## Calculated values of electron affinity and energy above the bulk for sheets that contain sulfur

The electron affinity and energy above the bulk of 12 sheets that contain sulfur are listed in the table below. All values were calculated with r2SCAN+rVV10 in VASP.

```
crystal,form,electron affinity (eV),energy above the bulk (J/m²)
W2Te3S,single layer,3.73,0.32
Ti3SnS8,2 layers,6.41,0.33
Bi4Sb2Te8S,2 layers,4.51,0.29
HfTiSe2S2,2 layers,5.53,0.33
CoSbS3,single layer,5.12,0.34
GeS,4 layers,3.57,0.49
PdS2,single layer,4.31,0.43
SnPS3,3 layers,4.10,0.25
BiSbTe2S,single layer,4.36,0.30
CrSBr,2 layers,5.55,0.25
ZrS2,single layer,5.26,0.29
MnPS3,2 layers,4.89,0.27
```

The electron affinity is largest for Ti3SnS8 (6.41 eV) and smallest for GeS (3.57 eV). The electron affinity and the energy above the bulk do not appear to be related in any systematic way here.

Averaged over the 3 crystals that contain tellurium, the electron affinity is 4.20 eV. For the other crystals, the average is 4.97 eV. The crystals PdS2 and BiSbTe2S have nearly the same electron affinity (4.31 eV and 4.36 eV) but clearly different energies above the bulk (0.43 J/m² and 0.30 J/m²).